**Formation energy, maximum zone-centre phonon frequency without LO shift and minimum optical phonon frequency in crystals of space group P6_3/mmc**

This table gives calculated formation energy, maximum zone-centre phonon frequency without LO shift and minimum optical phonon frequency of 10 crystals of space group P6_3/mmc. The calculations were done with PBEsol in SIESTA.

| crystal | formation energy (eV/atom) | max. phonon at Γ, no LO shift (cm⁻¹) | min. optical phonon at Γ (cm⁻¹) |
|---|---|---|---|
| ZnWN2 | −0.6714 | 737.9 | 65 |
| LuAuO2 | −2.2570 | 685.0 | 20 |
| TiGe | −0.1279 | 316.3 | 91 |
| TaGe | 0.4327 | 307.1 | 40 |
| CdWN2 | −0.4217 | 662.6 | 37 |
| ScInO3 | −2.6504 | 640.0 | 67 |
| GaBiO3 | −1.5036 | 687.2 | 58 |
| Ti2GaSi | −0.3357 | 434.1 | 95 |
| Sn2SN2 | 0.0120 | 559.7 | −33 |
| K2AgAs | −0.3048 | 154.1 | 38 |

The formation energy ranges from −2.6504 eV/atom for ScInO3 to 0.4327 eV/atom for TaGe. For most crystals, the higher the maximum zone-centre phonon frequency without LO shift, the lower the formation energy. ZnWN2 and ScInO3 go against this. ZnWN2 has the higher maximum zone-centre phonon frequency without LO shift (737.9 cm⁻¹ against 640.0 cm⁻¹), yet its formation energy, −0.6714 eV/atom, is higher than that of ScInO3, −2.6504 eV/atom. Crystals that contain oxygen, 3 in number, average −2.1370 eV/atom in formation energy, compared with −0.2024 eV/atom for the rest.

In the table, a negative phonon frequency stands for an imaginary one. Such a mode shows that the structure is unstable as given.